Comparing Debye temperature, elastic constant C13, lattice parameter a and longitudinal speed of sound across crystals of space group I-42d

The table below gives the Debye temperature, elastic constant C13, lattice parameter a and longitudinal speed of sound for 15 crystals of space group I-42d. All numbers come from PET-OMat-S calculations run in UPET.

| crystal | elastic Debye temperature (K) | C13 (GPa) | a (Å) | longitudinal speed of sound (km/s) |
|---|---|---|---|---|
| HfSe2 | 100.1 | 6.6 | 6.2362 | 1.6 |
| SnSe2 | 115.5 | 10.6 | 6.2652 | 1.9 |
| Tl2GeTe | 141.8 | 22.4 | 6.6165 | 2.6 |
| Hg2SeS | 158.5 | 38.8 | 6.1362 | 3.0 |
| NaGaSe2 | 177.0 | 24.7 | 6.6537 | 3.3 |
| MgHfAs2 | 184.0 | 47.1 | 6.1004 | 3.7 |
| LiGaTe2 | 189.3 | 20.9 | 6.4030 | 3.2 |
| SiSe2 | 201.4 | 17.3 | 6.0645 | 3.1 |
| GaAgSe2 | 207.8 | 41.5 | 6.0587 | 3.7 |
| LiGaSe2 | 245.7 | 29.4 | 5.9105 | 3.9 |
| NaGaS2 | 259.0 | 31.1 | 6.3219 | 4.4 |
| ZnSiSb2 | 271.3 | 35.6 | 6.1255 | 4.3 |
| LiGaS2 | 350.2 | 36.6 | 5.6043 | 5.2 |
| BeGeAs2 | 387.5 | 42.3 | 5.4410 | 5.3 |
| MgGeP2 | 396.0 | 49.2 | 5.7909 | 6.1 |

Most crystals with a higher longitudinal speed of sound also show a higher elastic constant C13. This does not have to hold for every pair. The trend does not hold for LiGaSe2 and Hg2SeS. LiGaSe2 has a longitudinal speed of sound of 3.9 km/s, while Hg2SeS has 3.0 km/s. However, LiGaSe2 has an elastic constant C13 of 29.4 GPa, which is lower than the 38.8 GPa of Hg2SeS. A mean elastic constant C13 of 24.1 GPa is found for the 7 crystals that contain selenium. The remaining crystals give a mean of 35.6 GPa.